### Calculated lattice parameter a and lattice parameter b for crystals of space group Pmm2 that contain platinum

We calculated lattice parameter a and lattice parameter b for 8 crystals of space group Pmm2 that contain platinum with LDA, running the unnamed code. The values follow.

| crystal | a (Å) | b (Å) |
|---|---|---|
| Fe2Ni5PdPt4 | 3.59 | 3.6990 |
| Fe2CoNi5Pt4 | 3.62 | 3.6211 |
| MnFe2Ni5Pt4 | 3.62 | 3.6400 |
| Ti2TaCo6Pt3 | 3.64 | 3.6863 |
| NiCu7Ag2Pt2 | 3.65 | 3.6856 |
| Ti2TaNi6Pt3 | 3.71 | 3.7245 |
| Ti2TaPt3Rh6 | 3.80 | 3.8197 |
| Ti2TaCu6Pt3 | 3.82 | 3.9110 |

A larger lattice parameter b tends to go with a larger lattice parameter a, though not without exceptions. An exception is Fe2Ni5PdPt4. Its lattice parameter b, 3.6990 Å, is larger than that of NiCu7Ag2Pt2, 3.6856 Å, but its lattice parameter a, 3.59 Å, is smaller than the 3.65 Å of NiCu7Ag2Pt2.